**Band gap and mean nearest-neighbour distance for a set of crystals that contain gallium**

For 16 crystals that contain gallium, the band gap and mean nearest-neighbour distance were calculated with LAK using VASP 6.6.1. The values are given below. No calculation is needed for the mean atomic mass, which is fixed by the formula of each crystal.

| crystal | structure | mean atomic mass (u) | band gap (eV) | mean nearest-neighbour distance (Å) |
|---|---|---|---|---|
| GaPt3 | Cu3Au type | 163.7 | 0.00 | 2.80 |
| GaPt | P2_13 | 132.4 | 0.00 | 2.65 |
| Ga2Pt | antifluorite | 111.5 | 0.00 | 2.60 |
| AlGa3Sb4 | P-43m | 90.4 | 0.53 | 2.71 |
| GaAlSb2 | P-4m2 | 85.1 | 0.79 | 2.71 |
| GaInAs2 | R3m | 83.6 | 0.19 | 2.55 |
| ZrGa3 | Cu3Au type | 75.1 | 0.00 | 2.93 |
| ScGa3 | Cu3Au type | 63.5 | 0.00 | 2.92 |
| Al2GaAs3 | P3m1 | 58.1 | 1.80 | 2.48 |
| GaBAs2 | P-4m2 | 57.6 | 1.06 | 2.24 |
| Al4GaAs5 | Cm | 55.2 | 1.97 | 2.48 |
| Ga2CO | P3m1 | 41.9 | 0.00 | 1.99 |
| ScAlGaInO6 | R3 | 35.2 | 3.96 | 1.96 |
| GaAlN2 | Pmn2_1 | 31.2 | 3.70 | 1.91 |
| AlGa3B2N6 | Cm | 28.5 | 3.43 | 1.71 |
| GaBN2 | P3m1 | 27.1 | 3.99 | 1.66 |

Mean atomic mass and mean nearest-neighbour distance follow each other loosely: the crystals with a higher mean atomic mass are mostly those with a larger mean nearest-neighbour distance. A counterexample is given by GaPt and ZrGa3. Although GaPt has the higher mean atomic mass (132.4 u against 75.1 u), a smaller mean nearest-neighbour distance is obtained for it (2.65 Å against 2.93 Å). Of all entries, ZrGa3 has the largest mean nearest-neighbour distance, at 2.93 Å, while GaBN2 has the smallest mean nearest-neighbour distance, at 1.66 Å.